## Calculated values of band gap, electron affinity and ionisation energy across single layers

For 9 single layers, we calculated the band gap, electron affinity and ionisation energy with optB88-vdW, using SIESTA 5.4.2, and the results are collected in the table below. Before these calculations, the structures had been relaxed with rev-vdW-DF2.

```
crystal    band gap (eV)  electron affinity (eV)  ionisation energy (eV)
LiAgReI6           0.353                   5.386                   5.739
Sb2Se3             0.921                   4.547                   5.469
BAs                0.943                   4.137                   5.080
Sc2Ge2S5           1.131                   5.098                   6.229
Ge2SeS             1.422                   3.395                   4.817
SnPbCl2O2          2.071                   5.071                   7.142
Pb3SO6             2.739                   3.333                   6.072
ScHO2              4.490                   0.964                   5.454
BN                 4.689                   1.386                   6.075
```

In general, the electron affinity is smaller where the band gap is larger, although the trend is not strict. An exception is Sc2Ge2S5: its band gap is larger than that of Sb2Se3 (1.131 eV against 0.921 eV), yet its electron affinity is larger (5.098 eV against 4.547 eV).

Averaged over the 3 crystals that contain oxygen, the band gap is 3.100 eV, compared with 1.577 eV for the remaining ones. Among these crystals, BN has the largest band gap at 4.689 eV, while LiAgReI6 has the smallest at 0.353 eV.